### Computed net spin moment per atom and degree of spin polarisation near the Fermi level of selected crystals that contain selenium

Calculated values of net spin moment per atom and degree of spin polarisation near the Fermi level for 7 crystals that contain selenium follow. Method: LAK. Program: VASP 6.6.1. Geometries come from an earlier relaxation with PBE. The mean atomic mass requires no calculation beyond the formula.

| crystal | structure | net moment per atom (μB) | mean atomic mass (u) | degree of spin polarisation (%) |
|---|---|---|---|---|
| Cr3Se4 | C2/m | 1.43 | 67 | 100.00 |
| NaLiMn2Se4 | Pm | 1.00 | 57 | 100.00 |
| MnCuSe2 | R-3m | 1.00 | 69 | 98.68 |
| CrSe | NiAs type | 2.00 | 65 | 95.82 |
| BaV2PbSe6 | P-6m2 | 0.20 | 92 | 93.11 |
| CsNi2Se2 | I4/mmm | 0.59 | 82 | 66.14 |
| BaSrCrBiSe6 | F-43m | 0.31 | 96 | 11.62 |

Where the degree of spin polarisation near the Fermi level is higher, the mean atomic mass is usually lower. Compare Cr3Se4 and CrSe: degree of spin polarisation near the Fermi level 100.00 % against 95.82 %, mean atomic mass 67 u against 65 u. Despite the higher degree of spin polarisation near the Fermi level, Cr3Se4 has the higher mean atomic mass.